## Density, density of states near the Fermi level and volume per atom of crystals that contain tantalum

The following table contains calculated values of the density, density of states near the Fermi level and volume per atom for 13 crystals that contain tantalum. The calculations were carried out in VASP with MS-PBEl. The values of the mean atomic mass follow directly from the chemical formula and are not calculated results.

| crystal | density (g/cm³) | mean atomic mass (u) | DOS within 0.2 eV of the Fermi level (states/eV per atom) | volume per atom (Å³) |
|---|---|---|---|---|
| Ta2WCN2 (Pm) | 14.3 | 97.63 | 0.142 | 11.323 |
| Ta2Si3Ge (Amm2) | 9.6 | 86.46 | 0.274 | 14.879 |
| TaAl6Cu (P4/mmm) | 5.5 | 50.80 | 0.531 | 15.475 |
| Ta2NbCN2 (Pm) | 11.7 | 82.47 | 0.219 | 11.665 |
| TaWSi2C4 (P3m1) | 8.1 | 58.63 | 0.391 | 11.963 |
| Ta2WB6 (R-3m) | 12.5 | 67.84 | 0.351 | 9.035 |
| TaMo5 (P4/mmm) | 11.5 | 110.12 | 0.533 | 15.897 |
| TaNi2Si2 (I4/mmm) | 9.3 | 70.90 | 0.473 | 12.653 |
| Ta6CN2 (P-31m) | 15.5 | 125.08 | 0.315 | 13.384 |
| Ta2RuCN2 (Pm) | 12.2 | 83.83 | 0.480 | 11.439 |
| TaC (rock salt) | 14.5 | 96.48 | 0.302 | 11.073 |
| TaWSi2Ge2 (Cmmm) | 10.7 | 94.37 | 0.245 | 14.687 |
| TiTaAl4 (Amm2) | 5.8 | 56.12 | 0.410 | 15.953 |

Of the crystals listed, Ta6CN2 has the highest density, at 15.5 g/cm³, and TaAl6Cu the lowest, at 5.5 g/cm³. A higher mean atomic mass tends to go with a higher density in this table. Ta2Si3Ge and Ta2WB6 run against this tendency. Although Ta2Si3Ge has the higher mean atomic mass (86.46 u, compared with 67.84 u for Ta2WB6), its density of 9.6 g/cm³ is lower than the 12.5 g/cm³ of Ta2WB6. Despite its heavier atoms, Ta2Si3Ge is less dense than Ta2WB6. Each atom of Ta2Si3Ge occupies more room (14.879 Å³ against 9.035 Å³), and because density equals mean atomic mass over volume per atom, this accounts for the difference. For the 4 crystals that contain nitrogen, the mean density is 13.4 g/cm³. For the remaining crystals it is 9.7 g/cm³.